This table covers 7 crystals of four elements. Its columns show the formation energy, elastic constant C13, elastic constant C11 and elastic constant C44. Each value is the result of a calculation with r2SCAN, done in the unnamed code.

<table>
<tr><th>crystal</th><th>structure</th><th>formation energy (eV/atom)</th><th>C13 (GPa)</th><th>C11 (GPa)</th><th>C44 (GPa)</th></tr>
<tr><td>YAg2B2C</td><td>I4/mmm</td><td>−0.14</td><td>83</td><td>204</td><td>34</td></tr>
<tr><td>Ga2CuPSe2</td><td>I-4m2</td><td>−0.55</td><td>58</td><td>137</td><td>49</td></tr>
<tr><td>Al4SbAs2P</td><td>P-42m</td><td>−0.53</td><td>53</td><td>112</td><td>55</td></tr>
<tr><td>Ti2Mo2CN</td><td>I-4m2</td><td>−0.66</td><td>136</td><td>410</td><td>76</td></tr>
<tr><td>ZrHfGe2O8</td><td>I-4</td><td>−2.82</td><td>142</td><td>432</td><td>82</td></tr>
<tr><td>YAlInN3</td><td>P3m1</td><td>−0.92</td><td>95</td><td>336</td><td>96</td></tr>
<tr><td>TiTaNb2C4</td><td>I-4m2</td><td>−0.83</td><td>125</td><td>676</td><td>196</td></tr>
</table>

- YAg2B2C has the highest formation energy in the table, at −0.14 eV/atom. ZrHfGe2O8 has the lowest, at −2.82 eV/atom.
- In most cases, the crystal with the higher elastic constant C44 has the lower formation energy.
- The tendency does not hold for TiTaNb2C4 and ZrHfGe2O8. With 196 GPa against 82 GPa, TiTaNb2C4 has the higher elastic constant C44, but with −0.83 eV/atom against −2.82 eV/atom, its formation energy is higher.